Crystals that contain germanium: calculated band gap on the k-point mesh and maximum atomic spin moment

Using VASP with PBE+U, we calculated the band gap on the k-point mesh and maximum atomic spin moment of 16 crystals that contain germanium, and the results are collected in the table. Gaps under 0.1 eV are given as zero. Values of mean atomic mass follow from the formula alone.

```
crystal        structure  mean atomic mass (u)  gap on the k-point mesh (eV)  max. spin moment of an atom (μB)
Rb2FeGe2O6        C222_1                 42.55                          1.79                               3.7
EuFe6Ge2Sn4       P6/mmm                 85.16                          0.00                               6.7
EuGe2P2           P4_2mc                 71.83                          0.00                               6.7
K2Fe2Ge2O7            Cm                 34.40                          1.81                               3.8
Li4Eu7Hg4Ge10       Cmmm                104.81                          0.00                               6.7
Fe2Ni3GeO8        P6_3mc                 34.89                          2.02                               4.2
MgMnGeO5            C2/c                 28.98                          0.92                               3.1
K2VGe3O9          P6_3/m                 32.73                          1.77                               1.0
EuGeN2              Cmce                 63.15                          0.65                               6.7
GdNi9Ge4          I4/mcm                 69.71                          0.00                               6.9
EuY2Pt3Ge3          Imm2                125.88                          0.00                               6.7
KVGeO4            Pna2_1                 32.38                          2.10                               1.9
SrNi2Ge2O7          Cmcm                 38.52                          2.64                               1.8
VGe2O4          P4_2/mbc                 37.17                          0.71                               1.1
MgFe3Ge2O8          C2/m                 33.22                          2.01                               3.7
Eu2RhRuGe2        Pmc2_1                108.86                          0.00                               6.7
```

At 6.9 μB, the maximum atomic spin moment of GdNi9Ge4 is the largest listed. K2VGe3O9 sits at the other end with 1.0 μB. Maximum atomic spin moment and mean atomic mass tend to rise together here: where the maximum atomic spin moment is larger, the mean atomic mass is usually higher too.

Consider GdNi9Ge4 and EuY2Pt3Ge3. Although the maximum atomic spin moment of GdNi9Ge4 is larger (6.9 μB against 6.7 μB), its mean atomic mass is lower: 69.71 u against 125.88 u. The comparison of MgFe3Ge2O8 with SrNi2Ge2O7 runs against the tendency too: maximum atomic spin moment is 3.7 μB for MgFe3Ge2O8 and 1.8 μB for SrNi2Ge2O7, so MgFe3Ge2O8 has the larger maximum atomic spin moment, but mean atomic mass is 33.22 u for MgFe3Ge2O8 and 38.52 u for SrNi2Ge2O7, which makes it lower for MgFe3Ge2O8. Of the entries, 9 contain oxygen. Their mean maximum atomic spin moment is 2.7 μB, against 6.7 μB for the remainder.